Table: density of states near the Fermi level, maximum atomic spin moment and band gap, crystals that contain sulfur

Calculated density of states near the Fermi level, maximum atomic spin moment and band gap for 6 crystals that contain sulfur (r2SCAN+rVV10, the unnamed code). The crystal structures used here come from relaxations done with PBE.

```json
[
  {"crystal": "SrVS3", "structure": "P6_3/mmc", "DOS within 0.2 eV of the Fermi level (states/eV per atom)": 0.513, "max. spin moment of an atom (μB)": 1.145, "band gap (eV)": 0.00},
  {"crystal": "NiBiSO2", "structure": "P4mm", "DOS within 0.2 eV of the Fermi level (states/eV per atom)": 0.521, "max. spin moment of an atom (μB)": 1.081, "band gap (eV)": 0.00},
  {"crystal": "BaVS3", "structure": "P6_3/mmc", "DOS within 0.2 eV of the Fermi level (states/eV per atom)": 0.469, "max. spin moment of an atom (μB)": 1.123, "band gap (eV)": 0.00},
  {"crystal": "VMnB2S6", "structure": "R-3", "DOS within 0.2 eV of the Fermi level (states/eV per atom)": 0.433, "max. spin moment of an atom (μB)": 4.107, "band gap (eV)": 0.00},
  {"crystal": "MnBiSO2", "structure": "P4mm", "DOS within 0.2 eV of the Fermi level (states/eV per atom)": 0.114, "max. spin moment of an atom (μB)": 3.328, "band gap (eV)": 0.00},
  {"crystal": "VPbS3", "structure": "P6_3/mmc", "DOS within 0.2 eV of the Fermi level (states/eV per atom)": 0.689, "max. spin moment of an atom (μB)": 0.863, "band gap (eV)": 0.00}
]
```

VMnB2S6 has the largest maximum atomic spin moment, at 4.107 μB. VPbS3 has the smallest, at 0.863 μB. Most crystals with a larger maximum atomic spin moment have a lower density of states near the Fermi level, but the trend is not strict. The trend fails for SrVS3 and BaVS3. Although the maximum atomic spin moment of SrVS3 is larger (1.145 μB, against 1.123 μB), its density of states near the Fermi level is higher, at 0.513 states/eV per atom against 0.469 states/eV per atom.